Calculated maximum zone-centre phonon frequency without LO shift, transverse speed of sound and mean nearest-neighbour distance for crystals of three elements

The following 16 crystals of three elements were calculated with Stillinger-Weber in LAMMPS 22 Jul 2025, and the table reports their maximum zone-centre phonon frequency without LO shift, transverse speed of sound and mean nearest-neighbour distance.

```
crystal    structure  max. phonon at Γ, no LO shift (cm⁻¹)  transverse speed of sound (km/s)  mean nearest-neighbour distance (Å)
Zn3Cd4S7        Imm2                                456.48                               2.8                                 2.42
Cd4HgS5          R3m                                380.27                               2.6                                 2.53
Zn3TeSe2       I-4m2                                323.61                               2.4                                 2.50
Zn4Te3S           Cm                                405.52                               2.3                                 2.50
ZnCdSe2        P-4m2                                314.70                               2.3                                 2.51
Cd6TeSe5          Cm                                255.24                               2.2                                 2.63
Zn3Te2Se       I-4m2                                307.76                               2.2                                 2.56
Zn6Te5Se          C2                                303.03                               2.1                                 2.57
CdHg4S5         Imm2                                360.23                               2.0                                 2.53
Zn3Cd2Te5        R3m                                269.56                               1.9                                 2.67
HgCdSe2        P-4m2                                243.30                               1.9                                 2.62
Zn3Hg2Se5       Imm2                                322.38                               1.9                                 2.49
HgCdSe2           Cm                                245.94                               1.9                                 2.62
ZnHgSe2       Pna2_1                                316.23                               1.8                                 2.50
Zn2HgTe3       I-4m2                                269.59                               1.6                                 2.67
Zn2HgTe3          P1                                239.35                               1.4                                 2.74
```

Crystals with a larger mean nearest-neighbour distance tend to have a lower maximum zone-centre phonon frequency without LO shift, although the trend is not without exceptions. The trend does not hold for Cd4HgS5 and ZnHgSe2. Although the mean nearest-neighbour distance of Cd4HgS5 is larger (2.53 Å compared with 2.50 Å), its maximum zone-centre phonon frequency without LO shift of 380.27 cm⁻¹ is higher than the 316.23 cm⁻¹ of ZnHgSe2. The maximum zone-centre phonon frequency without LO shift is highest for Zn3Cd4S7 and lowest for Zn2HgTe3 (P1), with values of 456.48 cm⁻¹ and 239.35 cm⁻¹ respectively.